Indium-doped crystals and their calculated distance to the site's neighbours, substitution energy and density of states near the Fermi level

Using PBEsol in VASP, we obtain the distance to the site's neighbours, substitution energy and density of states near the Fermi level of 17 indium-doped crystals. The table below lists the results.

```json
[
  {"crystal": "Mo", "crystal structure": "bcc", "defect": "In-doped, cell of 32 atoms", "mean distance to neighbours (Å)": 2.80, "substitution energy (eV)": 0.9, "DOS within 0.4 eV of the Fermi level (states/eV per atom)": 0.607},
  {"crystal": "Sc3Ta3Al2N2", "crystal structure": "Amm2", "defect": "In-doped, cell of 30 atoms", "mean distance to neighbours (Å)": 2.99, "substitution energy (eV)": 0.1, "DOS within 0.4 eV of the Fermi level (states/eV per atom)": 0.545},
  {"crystal": "Tl", "crystal structure": "hcp", "defect": "In-doped, cell of 36 atoms", "mean distance to neighbours (Å)": 3.42, "substitution energy (eV)": 0.1, "DOS within 0.4 eV of the Fermi level (states/eV per atom)": 0.433},
  {"crystal": "Al7Cu", "crystal structure": "C2/m", "defect": "In-doped, cell of 24 atoms", "mean distance to neighbours (Å)": 2.88, "substitution energy (eV)": 0.8, "DOS within 0.4 eV of the Fermi level (states/eV per atom)": 0.376},
  {"crystal": "TiN", "crystal structure": "rock salt", "defect": "In-doped, cell of 32 atoms", "mean distance to neighbours (Å)": 2.19, "substitution energy (eV)": 6.1, "DOS within 0.4 eV of the Fermi level (states/eV per atom)": 0.372},
  {"crystal": "NbSiC2", "crystal structure": "R3m", "defect": "In-doped, cell of 28 atoms", "mean distance to neighbours (Å)": 2.23, "substitution energy (eV)": 1.5, "DOS within 0.4 eV of the Fermi level (states/eV per atom)": 0.366},
  {"crystal": "NbSnS2", "crystal structure": "P6_3/mmc", "defect": "In-doped, cell of 32 atoms", "mean distance to neighbours (Å)": 2.79, "substitution energy (eV)": 0.0, "DOS within 0.4 eV of the Fermi level (states/eV per atom)": 0.360},
  {"crystal": "CdAuSn2", "crystal structure": "P-3m1", "defect": "In-doped, cell of 36 atoms", "mean distance to neighbours (Å)": 3.04, "substitution energy (eV)": 0.0, "DOS within 0.4 eV of the Fermi level (states/eV per atom)": 0.359},
  {"crystal": "Al3Ag", "crystal structure": "Cmmm", "defect": "In-doped, cell of 32 atoms", "mean distance to neighbours (Å)": 2.92, "substitution energy (eV)": 0.4, "DOS within 0.4 eV of the Fermi level (states/eV per atom)": 0.340},
  {"crystal": "AlAg", "crystal structure": "R-3m", "defect": "In-doped, cell of 32 atoms", "mean distance to neighbours (Å)": 2.91, "substitution energy (eV)": 0.5, "DOS within 0.4 eV of the Fermi level (states/eV per atom)": 0.331},
  {"crystal": "TaSiC2", "crystal structure": "P3m1", "defect": "In-doped, cell of 36 atoms", "mean distance to neighbours (Å)": 2.22, "substitution energy (eV)": 1.4, "DOS within 0.4 eV of the Fermi level (states/eV per atom)": 0.306},
  {"crystal": "Au5Sn", "crystal structure": "R32", "defect": "In-doped, cell of 24 atoms", "mean distance to neighbours (Å)": 2.92, "substitution energy (eV)": -0.1, "DOS within 0.4 eV of the Fermi level (states/eV per atom)": 0.292},
  {"crystal": "NiSi2", "crystal structure": "Immm", "defect": "In-doped, +2% biaxial strain in the (110) plane, cell of 24 atoms", "mean distance to neighbours (Å)": 2.47, "substitution energy (eV)": 1.0, "DOS within 0.4 eV of the Fermi level (states/eV per atom)": 0.281},
  {"crystal": "CoNiSi4", "crystal structure": "R-3m", "defect": "In-doped, cell of 24 atoms", "mean distance to neighbours (Å)": 2.45, "substitution energy (eV)": 1.6, "DOS within 0.4 eV of the Fermi level (states/eV per atom)": 0.224},
  {"crystal": "W3Si5Ge", "crystal structure": "Cm", "defect": "In-doped, cell of 27 atoms", "mean distance to neighbours (Å)": 2.72, "substitution energy (eV)": 2.3, "DOS within 0.4 eV of the Fermi level (states/eV per atom)": 0.192},
  {"crystal": "AlGaAsN", "crystal structure": "R3m", "defect": "In-doped, cell of 28 atoms", "mean distance to neighbours (Å)": 2.44, "substitution energy (eV)": 0.7, "DOS within 0.4 eV of the Fermi level (states/eV per atom)": 0.173},
  {"crystal": "AlGa3PN3", "crystal structure": "P3m1", "defect": "In-doped, cell of 32 atoms", "mean distance to neighbours (Å)": 2.16, "substitution energy (eV)": 0.7, "DOS within 0.4 eV of the Fermi level (states/eV per atom)": 0.064}
]
```

The distance to the site's neighbours ranges from 2.16 Å for In-doped AlGa3PN3 to 3.42 Å for In-doped Tl. In most cases, a crystal with a higher substitution energy has a smaller distance to the site's neighbours. Compared with In-doped AlGa3PN3, In-doped W3Si5Ge has a higher substitution energy, 2.3 eV against 0.7 eV, but a distance to the site's neighbours that is larger, 2.72 Å against 2.16 Å. The mean distance to the site's neighbours is 2.42 Å among the 5 crystals that contain silicon and 2.79 Å among the others.

The defects are neutral, and their energies refer to atoms exchanged with the pure elements.